# Computed density, mean nearest-neighbour distance and formation energy of crystals of space group Pmmm

Using VASP with r2SCAN, we calculated the density, mean nearest-neighbour distance and formation energy of 12 crystals of space group Pmmm. Here are the numbers.

```
crystal        density (g/cm³)  mean nearest-neighbour distance (Å)  formation energy (eV/atom)
HfTa2NbO8                8.780                                2.032                       -3.05
Y3ScGa2N6                5.801                                2.323                       -1.24
TiAlCoPt                 9.982                                2.612                       -0.68
AlInSe2                  5.190                                2.632                       -0.57
TiNbAl2Co2Pt2           10.409                                2.626                       -0.53
Ti3VSi4                  4.540                                2.568                       -0.46
Ti3TaSi4                 6.129                                2.596                       -0.45
Al6Cu5Ir                 7.158                                2.553                       -0.36
Hf2TaNbSi4               9.380                                2.632                       -0.34
NiAuPd4Sn2              11.978                                2.788                       -0.33
Zr2SiGeTe8               5.697                                2.804                       -0.30
NiCuPdSn                10.137                                2.668                       -0.20
```

As a rule of thumb for this table, the larger the mean nearest-neighbour distance, the higher the formation energy, although the trend is not strict. The trend does not hold for AlInSe2 and Al6Cu5Ir. The mean nearest-neighbour distance is 2.632 Å for AlInSe2 and 2.553 Å for Al6Cu5Ir, while the formation energy is -0.57 eV/atom for AlInSe2, which is lower than the -0.36 eV/atom of Al6Cu5Ir. The mean formation energy is -1.31 eV/atom for the group of 3 crystals that contain niobium, against -0.51 eV/atom outside that group.